A table of minimum direct gaps for crystals of three elements

Below are calculated values of the minimum direct gaps for 14 crystals of three elements, obtained with TPSS in VASP. The geometries used here come from earlier relaxations with PBE. The column of mean atomic masses is derived from the formulas, not from the calculations.

| crystal | structure | minimum direct gap (eV) | mean atomic mass (u) |
|---|---|---|---|
| Ga8AsP7 | F-43m | 1.47 | 53.10 |
| CsCdBr3 | P6_3/mmc | 3.19 | 97.01 |
| CaTiO3 | cubic perovskite | 2.44 | 27.19 |
| CdPb2As2 | Cmc2_1 | 0.58 | 135.33 |
| ZrSiC2 | P6_3mc | 0.69 | 35.83 |
| SnSiO4 | P2 | 2.93 | 35.13 |
| Ga4GeO8 | C2/m | 2.15 | 36.89 |
| Ga4As3P | P3m1 | 0.58 | 66.83 |
| ZrSnO4 | Cmmm | 2.15 | 45.66 |
| SnSiO4 | P2_1 | 3.06 | 35.13 |
| YAl3O6 | C2/m | 4.59 | 26.58 |
| Al2CO | P-6m2 | 1.74 | 20.49 |
| CdPbF4 | P4/mmm | 3.78 | 65.93 |
| ZnTl2Br4 | P2_1 | 3.75 | 113.39 |

Although the minimum direct gap is almost identical for CdPbF4 (3.78 eV) and ZnTl2Br4 (3.75 eV), the mean atomic mass is 65.93 u for the former and 113.39 u for the latter. We see no clear connection between the minimum direct gap and the mean atomic mass among these crystals. The mean minimum direct gap is 0.88 eV among the 3 crystals that contain arsenic and 2.77 eV among those that do not.